Calculated values of the volume per atom and density for 10 crystals that contain cobalt are summarized below. The calculations used PBEsol as implemented in Quantum ESPRESSO. The mean atomic mass is given for reference and follows from the formula, not from the calculations.

| crystal | structure | volume per atom (Å³) | density (g/cm³) | mean atomic mass (u) |
|---|---|---|---|---|
| CoRu3 | P-6m2 | 12.67 | 11.86 | 90.54 |
| ZrCo5PtGe6 | Cmm2 | 13.33 | 9.74 | 78.21 |
| Co3PtSi2Ge2 | Pm | 12.86 | 9.25 | 71.66 |
| TiCo | CsCl type | 12.64 | 7.01 | 53.40 |
| LiCoAs | P4/nmm | 13.79 | 5.65 | 46.93 |
| Co3RuSi8 | R-3m | 13.03 | 5.34 | 41.88 |
| Ti4FeCoO8 | F-43m | 10.41 | 4.95 | 31.02 |
| Al2CoO4 | spinel | 9.47 | 4.43 | 25.27 |
| CaMgCo4S8 | F-43m | 16.94 | 3.90 | 39.76 |
| Li2CoCl4 | Cmmm | 18.01 | 2.83 | 30.66 |

As a rule, though not without exceptions, the crystals with the higher densities also show the higher mean atomic masses. An example that departs from the trend is Ti4FeCoO8. Its density of 4.95 g/cm³ lies above the 3.90 g/cm³ of CaMgCo4S8, yet its mean atomic mass is lower: 31.02 u against 39.76 u. For CaMgCo4S8 the mean atomic mass is higher than for Ti4FeCoO8, yet its density is lower. The reason is the volume per atom, which is 16.94 Å³ for CaMgCo4S8 and 10.41 Å³ for Ti4FeCoO8. As density is the mean atomic mass divided by this volume, the extra room taken by the atoms of CaMgCo4S8 more than offsets their greater mass. Of all entries, CoRu3 shows the highest density and Li2CoCl4 the lowest, at 11.86 g/cm³ and 2.83 g/cm³ respectively.